Calculated change in volume per atom and distance to the site's neighbours for point defects in crystals that contain lead

For 8 point defects in crystals that contain lead, we calculated the change in volume per atom and distance to the site's neighbours with PBEsol, using CP2K. The results are collected in the following table.

```
crystal      crystal structure                                              defect  change in volume (%)  mean distance to neighbours (Å)
Pb3O4                     Pbam                           P-doped, cell of 28 atoms                 -5.29                            1.771
BaHf2PbO6                 Pmm2                                             16.7% N                  2.31                            2.190
SiGePbC                   P3m1  12.5% As, −2.4% biaxial strain in the (0001) plane                  0.87                            2.459
Pd3Pb2S2                  R-3m                                            12.5% As                 -1.52                            2.664
Sn3PbTe4                  Cmmm                          Cu-doped, cell of 32 atoms                 -1.46                            3.007
GeSnPb2                    R3m                                            14.3% Sb                  1.77                            3.026
Sn2Pb4Te5Se               P3m1                          Ag-doped, cell of 36 atoms                 -2.05                            3.064
SnPbTeS                    R3m                          Bi-doped, cell of 28 atoms                 -0.91                            3.166
```

Knowing the distance to the site's neighbours of a crystal here does not tell you much about its change in volume per atom. The distance to the site's neighbours is almost equal for Cu-doped Sn3PbTe4 (3.007 Å) and GeSnPb2 with 14.3% Sb (3.026 Å). Their change in volume per atom differs clearly, with -1.46 % against 1.77 %. Splitting the table helps here: the 4 crystals that contain tin have an average distance to the site's neighbours of 3.066 Å, the other crystals one of 2.271 Å. The distance to the site's neighbours is largest for Bi-doped SnPbTeS (3.166 Å) and smallest for P-doped Pb3O4 (1.771 Å).